Crystals of space group I4mm that contain ruthenium: mean nearest-neighbour distance, density and formation energy

10 crystals of space group I4mm that contain ruthenium. Columns: mean nearest-neighbour distance, density and formation energy. Values calculated with PBEsol, run in Quantum ESPRESSO 7.5. The mean atomic mass needs no calculation and is given from the formula.

| crystal | mean nearest-neighbour distance (Å) | mean atomic mass (u) | density (g/cm³) | formation energy (eV/atom) |
|---|---|---|---|---|
| AlAgPtRu2 | 2.61 | 106.4 | 12.337 | -0.02 |
| KLaRuO4 | 2.09 | 49.0 | 6.143 | -2.04 |
| SrCaRuO4 | 2.06 | 41.8 | 5.431 | -2.19 |
| Al3CuRu | 2.56 | 49.1 | 6.053 | -0.42 |
| CoNiRu | 2.48 | 72.9 | 10.633 | 0.15 |
| Ru8Ge2BP | 2.28 | 83.0 | 10.263 | 0.02 |
| BaCaRuO4 | 2.12 | 48.9 | 5.984 | -2.13 |
| BaSrRuO4 | 2.15 | 55.7 | 6.565 | -2.16 |
| AlCoPtRu2 | 2.57 | 96.6 | 12.195 | -0.10 |
| AlCuPtRu2 | 2.54 | 97.5 | 12.248 | -0.10 |

In most rows a higher mean atomic mass goes with a higher formation energy. AlCuPtRu2 vs CoNiRu: the mean atomic mass of AlCuPtRu2 is higher (97.5 u vs 72.9 u), its formation energy lower (-0.10 eV/atom vs 0.15 eV/atom). Contrary to the trend. Another exception: the mean atomic mass of BaSrRuO4 is higher than that of KLaRuO4 (55.7 u vs. 49.0 u), yet the formation energy of BaSrRuO4 is lower (-2.16 eV/atom vs. -2.04 eV/atom). Averaged over the 4 crystals that contain oxygen, the formation energy is -2.13 eV/atom. Over the rest it is -0.08 eV/atom.